### Point defects in crystals that contain indium: distance to the site's neighbours and change in volume per atom

The table gives calculated values of the distance to the site's neighbours and change in volume per atom for 7 point defects in crystals that contain indium. The calculations were done in the unnamed code with r2SCAN.

| crystal | crystal structure | defect | mean distance to neighbours (Å) | change in volume (%) |
|---|---|---|---|---|
| GaInTe2 | I4/mcm | Pb-doped, cell of 32 atoms | 3.559 | -0.3 |
| InAs | wurtzite | 4.17% Si | 2.568 | -0.2 |
| Ti2InC | P6_3/mmc | Mg-doped, cell of 32 atoms | 3.089 | 0.2 |
| InNi3Sn2 | P6/mmm | Pb-doped, cell of 36 atoms | 2.664 | 0.5 |
| InCuSe2 | I-42d | 12.5% Sn, +1.5% biaxial strain in the (001) plane | 2.731 | 0.7 |
| AlGaIn3Sb5 | R3m | Pb-doped, cell of 40 atoms | 2.936 | 1.0 |
| Ca2InN | Cmcm | S-doped, cell of 32 atoms | 2.695 | 2.6 |

The change in volume per atom and the distance to the site's neighbours do not seem to be related in any clear way for these crystals. The largest change in volume per atom is found for S-doped Ca2InN and the smallest for Pb-doped GaInTe2, with values of 2.6 % and -0.3 %.